### Crystals that contain caesium and their calculated minimum direct gaps

The table gives the minimum direct gaps calculated for 14 crystals that contain caesium. The calculations were performed with FLEUR MaX-R8.1 at the PBEsol level. The atomic positions and cell parameters had been optimized with PBE before these calculations were performed. The mean atomic mass in the table is not a result of the calculations but follows directly from the chemical formula.

```
crystal            structure  minimum direct gap (eV)  mean atomic mass (u)
CsAu               CsCl type                      1.7                164.94
CsSnPbI5                Fmmm                      1.7                136.66
CsPbI2Cl                Pmmm                      2.4                125.87
Cs4I3Br                Im-3m                      3.6                124.03
CsSrI3      cubic perovskite                      3.7                120.25
Cs2LiLaBr6             Fm-3m                      3.8                 89.11
CsGeBr3                  R3m                      1.4                 89.05
Cs6Cl4O                 R-3c                      2.0                 86.84
CsPbF3      cubic perovskite                      2.8                 79.42
Cs2YAgCl6              Fm-3m                      4.0                 67.53
Cs2NaLaCl6             Fm-3m                      4.7                 64.04
Cs2NaYCl6              Fm-3m                      5.0                 59.04
CsKTeCl6               F-43m                      2.8                 56.92
Cs2NaInF6              Fm-3m                      5.2                 51.76
```

The largest minimum direct gap in the table is found for Cs2NaInF6 (5.2 eV), and the smallest for CsGeBr3 (1.4 eV). In most cases, the minimum direct gap is smaller where the mean atomic mass is higher. An exception is found for CsPbI2Cl and CsGeBr3. The mean atomic mass of CsPbI2Cl is higher (125.87 u against 89.05 u), yet its minimum direct gap is larger (2.4 eV against 1.4 eV). A further exception is found for Cs4I3Br and Cs6Cl4O. Although the mean atomic mass of Cs4I3Br is higher (124.03 u against 86.84 u), its minimum direct gap is larger (3.6 eV against 2.0 eV). Averaged over the 3 crystals that contain sodium, the minimum direct gap is 5.0 eV. For the rest of the table, the average is 2.7 eV. A similar mean atomic mass does not imply a similar minimum direct gap, as shown by Cs2LiLaBr6 (89.11 u, 3.8 eV) and CsGeBr3 (89.05 u, 1.4 eV).